The volume per atom, formation energy and density of crystals that contain aluminium

I ran PET-OMAD-S calculations in UPET for 19 crystals that contain aluminium, and the table below gives the volume per atom, formation energy and density that came out of them. The mean atomic mass is listed only for reference, since it follows from the formula rather than from the calculations.

<table>
<tr><th>crystal</th><th>mean atomic mass (u)</th><th>volume per atom (Å³)</th><th>formation energy (eV/atom)</th><th>density (g/cm³)</th></tr>
<tr><td>YSc2AlN4 (P4/mmm)</td><td>32.7</td><td>11.474</td><td>-1.713</td><td>4.74</td></tr>
<tr><td>Sc3AlInN5 (Cm)</td><td>34.7</td><td>10.887</td><td>-1.423</td><td>5.29</td></tr>
<tr><td>Al2B3N5 (Imm2)</td><td>15.6</td><td>7.561</td><td>-1.153</td><td>3.44</td></tr>
<tr><td>HfAlPd2 (P6_3/mmc)</td><td>104.6</td><td>16.543</td><td>-0.846</td><td>10.50</td></tr>
<tr><td>Al3Pd2 (P-3m1)</td><td>58.8</td><td>15.770</td><td>-0.785</td><td>6.19</td></tr>
<tr><td>TiNbAl2Ru4 (P4/mmm)</td><td>74.9</td><td>13.989</td><td>-0.723</td><td>8.89</td></tr>
<tr><td>ScAlP2 (P3m1)</td><td>33.5</td><td>22.915</td><td>-0.697</td><td>2.43</td></tr>
<tr><td>HfAlAu2 (Heusler)</td><td>149.9</td><td>17.459</td><td>-0.536</td><td>14.25</td></tr>
<tr><td>AlGa2P3 (Cc)</td><td>43.2</td><td>20.231</td><td>-0.455</td><td>3.55</td></tr>
<tr><td>TiTaAl6 (C2/m)</td><td>48.8</td><td>15.570</td><td>-0.365</td><td>5.21</td></tr>
<tr><td>InAlN2 (P4/mmm)</td><td>42.5</td><td>10.698</td><td>-0.352</td><td>6.59</td></tr>
<tr><td>Al3Cu3Ir2 (P-6m2)</td><td>82.0</td><td>14.302</td><td>-0.309</td><td>9.52</td></tr>
<tr><td>Al3GaSb3P (Pm)</td><td>68.4</td><td>26.505</td><td>-0.179</td><td>4.28</td></tr>
<tr><td>Ta6AlSb (Pm-3)</td><td>154.3</td><td>17.552</td><td>-0.152</td><td>14.60</td></tr>
<tr><td>AlCu (P4/nmm)</td><td>45.3</td><td>13.316</td><td>-0.147</td><td>5.64</td></tr>
<tr><td>Al2Ga3Sb5 (R3m)</td><td>87.2</td><td>28.761</td><td>-0.121</td><td>5.03</td></tr>
<tr><td>AlAg (CsCl type)</td><td>67.4</td><td>16.108</td><td>0.004</td><td>6.95</td></tr>
<tr><td>GaAlSb2 (C2/m)</td><td>85.1</td><td>22.673</td><td>0.037</td><td>6.23</td></tr>
<tr><td>Al2InBSb4 (Pmm2)</td><td>83.3</td><td>26.982</td><td>0.106</td><td>5.13</td></tr>
</table>

The highest density belongs to Ta6AlSb and the lowest density belongs to ScAlP2, with values of 14.60 g/cm³ and 2.43 g/cm³. The mean atomic mass follows the density fairly well, in the sense that crystals whose density is higher mostly have a higher mean atomic mass too. InAlN2 and Al2Ga3Sb5 go against the trend. With a density of 6.59 g/cm³, InAlN2 lies above Al2Ga3Sb5 at 5.03 g/cm³, while its mean atomic mass is lower, at 42.5 u against 87.2 u. Although the atoms of Al2Ga3Sb5 are heavier than those of InAlN2, Al2Ga3Sb5 is less dense. The reason is the volume per atom: 28.761 Å³ for Al2Ga3Sb5 against 10.698 Å³ for InAlN2. Density is mean atomic mass over volume per atom, so the extra room more than makes up for the heavier atoms.